The table below lists the gap between filled and empty levels and defect formation energy of 10 point defects in crystals that contain lead, which I calculated with LDA in CP2K 2026.2.

```
crystal     crystal structure                                                                defect  gap between filled and empty levels (eV)  defect formation energy (eV)
Pb4Te3Se                 R-3m                     Se-on-Te antisite (site 2 of 2), cell of 32 atoms                                      0.25                        -0.198
Pb6Te2Se3S               P3m1                      S-on-Se antisite (site 1 of 3), cell of 48 atoms                                      0.22                        -0.130
Pb5TeS4                  I4/m                                    Te-on-S antisite, cell of 30 atoms                                      0.03                         0.657
Pb2TeSe                  C2/m                     Pb-on-Te antisite (site 2 of 2), cell of 24 atoms                                      0.00                         1.855
CdPbTeSe                  R3m  Te vacancy, +3% biaxial strain in the (0001) plane, cell of 27 atoms                                      0.00                         1.895
PbTe                rock salt                                          Te vacancy, cell of 31 atoms                                      0.05                         2.130
Ti2SnPb3O9                 Cm                             O vacancy (site 2 of 6), cell of 44 atoms                                      1.97                         3.384
CaTi2PbO6                P4mm                                   Pb-on-Ca antisite, cell of 40 atoms                                      1.84                         4.359
CsPb2Br5               I4/mcm                                          Cs vacancy, cell of 31 atoms                                      0.00                         5.240
VAlPb2O6                 Amm2                                           V vacancy, cell of 39 atoms                                      0.00                        10.980
```

There is no consistent pattern linking gap between filled and empty levels to defect formation energy among these entries. I find the highest defect formation energy for the V vacancy in VAlPb2O6, 10.980 eV, and the lowest defect formation energy for the Se-on-Te antisite in Pb4Te3Se, -0.198 eV. Taking only the 6 crystals that contain tellurium, I get a mean defect formation energy of 1.035 eV, compared with 5.991 eV for all other entries.

The defects are neutral, and their energies are for atoms exchanged with the pure elements.